We consider 19 gallium-doped crystals. Their maximum gap near the Fermi level, change in volume per atom and distance to the site's neighbours were computed in the unnamed code at the PBEsol level and are listed below.

```
crystal        crystal structure                      defect  max. gap near the Fermi level (eV)  change in volume (%)  mean distance to neighbours (Å)
Al5In2Sb6As                   Cm  Ga-doped, cell of 28 atoms                               0.478                 −0.14                            2.650
Al6Ge5                      R-3c  Ga-doped, cell of 66 atoms                               0.233                 −0.04                            2.571
Mg2Zn4Te3S3                   Cm  Ga-doped, cell of 36 atoms                               0.775                  1.09                            2.524
HfSn3SeS7                    R3m  Ga-doped, cell of 48 atoms                               0.438                 −1.23                            2.510
Al3In3SbAs3P2               P31m  Ga-doped, cell of 36 atoms                               0.692                 −0.04                            2.495
Cd2AsBr                     P3m1  Ga-doped, cell of 36 atoms                               0.243                  0.07                            2.434
Y3InN4                    I4/mmm  Ga-doped, cell of 32 atoms                               0.843                 −0.27                            2.410
Zn2CdHgS4                   P3m1  Ga-doped, cell of 32 atoms                               0.400                  1.35                            2.393
AlAg2BS4                     I-4  Ga-doped, cell of 40 atoms                               1.900                  2.71                            2.262
SiGe3Sn2N8                    Cm  Ga-doped, cell of 28 atoms                               1.114                  0.41                            2.062
Si4SnC5                       Cm  Ga-doped, cell of 50 atoms                               0.851                 −1.08                            2.036
InAgO2                      R-3m  Ga-doped, cell of 28 atoms                               0.285                 −2.86                            2.020
AgBC4N4                    P-43m  Ga-doped, cell of 40 atoms                               4.038                  5.33                            1.943
Zr2HfGeO8                     Pm  Ga-doped, cell of 24 atoms                               3.988                 −3.17                            1.934
Ge2SnN4                   P2_1/m  Ga-doped, cell of 42 atoms                               1.116                  0.45                            1.911
CdSiSnO5                    C2/c  Ga-doped, cell of 32 atoms                               2.104                  1.70                            1.837
HfGeO4                     F-43m  Ga-doped, cell of 24 atoms                               4.180                 −9.71                            1.831
Y2Si2O7                   P2_1/m  Ga-doped, cell of 44 atoms                               4.968                  0.95                            1.830
CN                          Pnnm  Ga-doped, cell of 64 atoms                               2.818                  3.39                            1.777
```

The maximum gap near the Fermi level and the distance to the site's neighbours tend to move in opposite directions. Where the maximum gap near the Fermi level is larger, the distance to the site's neighbours is mostly smaller. Not every pair follows this. Ga-doped Mg2Zn4Te3S3 has a maximum gap near the Fermi level of 0.775 eV, and Ga-doped InAgO2 one of 0.285 eV. The distance to the site's neighbours of Ga-doped Mg2Zn4Te3S3 is larger, however, at 2.524 Å compared with 2.020 Å. Of the crystals listed, 5 contain oxygen. Their mean maximum gap near the Fermi level is 3.105 eV. The mean for the remainder is 1.139 eV. The maximum gap near the Fermi level reaches its maximum for Ga-doped Y2Si2O7 and its minimum for Ga-doped Al6Ge5. The two values are 4.968 eV and 0.233 eV.